This table gives calculated substitution energy and distance to the site's neighbours for 6 scandium-doped crystals. The method is PBE+D3(BJ), and the calculations were done in the unnamed code.

\begin{tabular}{lrrrr}
\hline
crystal & crystal structure & defect & substitution energy (eV) & mean distance to neighbours (Å) \\
\hline
MoS2 & P6\_3/mmc & Sc-doped, +0.75\% biaxial strain in the (0001) plane, cell of 24 atoms & 0.665 & 2.47 \\
VMoS4 & P-6m2 & Sc-doped, cell of 24 atoms & -0.141 & 2.48 \\
VMo3S8 & Imm2 & Sc-doped, cell of 24 atoms & 0.113 & 2.48 \\
WMoSe2S2 & P-6m2 & Sc-doped, cell of 24 atoms & -0.200 & 2.50 \\
TaNbW2S8 & Cm & Sc-doped, cell of 24 atoms & -0.564 & 2.52 \\
Hf2TiSe6 & P-3m1 & Sc-doped, cell of 36 atoms & -0.845 & 2.66 \\
\hline
\end{tabular}

Crystals with a higher substitution energy tend to have a smaller distance to the site's neighbours. All defects here are neutral, and their energies refer to exchange of atoms with the pure elements.